For 9 crystals of space group P-6m2 that contain nitrogen the table gives mean nearest-neighbour distance and density. The numbers were calculated with LDA, run in CP2K 2026.2.

```
crystal   mean nearest-neighbour distance (Å)  density (g/cm³)
B6PN5                                  1.5201              2.3
B4PN3                                  1.5593              2.3
B4AsN3                                 1.6000              3.0
B4SbN3                                 1.7030              3.5
AlPN2                                  1.8003              3.0
AlGa5N6                                1.8341              5.0
ZnSnN2                                 1.9582              6.2
VCrMo2N4                               2.0461              8.3
Ga2BrN                                 2.2568              4.8
```

- A higher density usually comes with a larger mean nearest-neighbour distance here, with some exceptions.
- Compare ZnSnN2 and Ga2BrN. The density of ZnSnN2 is higher (6.2 g/cm³ against 4.8 g/cm³), but its mean nearest-neighbour distance is smaller (1.9582 Å against 2.2568 Å).
- The series B4PN3 1.5593 Å, B4AsN3 1.6000 Å, B4SbN3 1.7030 Å shows the mean nearest-neighbour distance rising at each step down the group.
- Looking at mean nearest-neighbour distance, the range runs from 1.5201 Å for B6PN5 up to 2.2568 Å for Ga2BrN.